Calculated elastic constant C44, volume per atom and Young's modulus for crystals that contain nitrogen

The values of elastic constant C44, volume per atom and Young's modulus shown here for 8 crystals that contain nitrogen were obtained from calculations with SevenNet-l3i5+D3(BJ), run in SevenNet. The mean atomic mass depends only on the formula of a crystal and is therefore not part of the calculated results.

```
crystal	C44 (GPa)	volume per atom (Å³)	mean atomic mass (u)	Young's modulus (GPa)
CsN3 (P4/mmm)	2.6	22.814	44	15.89
NaN3 (R-3m)	2.8	14.473	16	20.10
Sc5Al3N8 (R-3m)	117.5	10.050	26	300.93
Sc4InN5 (R-3m)	111.3	11.513	36	303.48
Ge5SnN8 (R-3m)	115.8	10.654	42	314.33
Sc4AlN5 (I4/mmm)	154.0	10.720	28	364.71
HfSi5N8 (R-3m)	171.2	9.076	31	450.79
Si3N4 (Fd-3m)	329.4	8.291	20	606.54
```

Among these crystals, Si3N4 has the highest elastic constant C44, 329.4 GPa, and CsN3 has the lowest, 2.6 GPa. In most pairs of crystals, the one with the higher elastic constant C44 also has the higher Young's modulus. A departure from this pattern is seen for Sc5Al3N8 and Sc4InN5. Their elastic constants C44 are 117.5 GPa and 111.3 GPa, so Sc5Al3N8 has the higher elastic constant C44, but the Young's moduli are 300.93 GPa and 303.48 GPa, so the Young's modulus of Sc5Al3N8 is lower.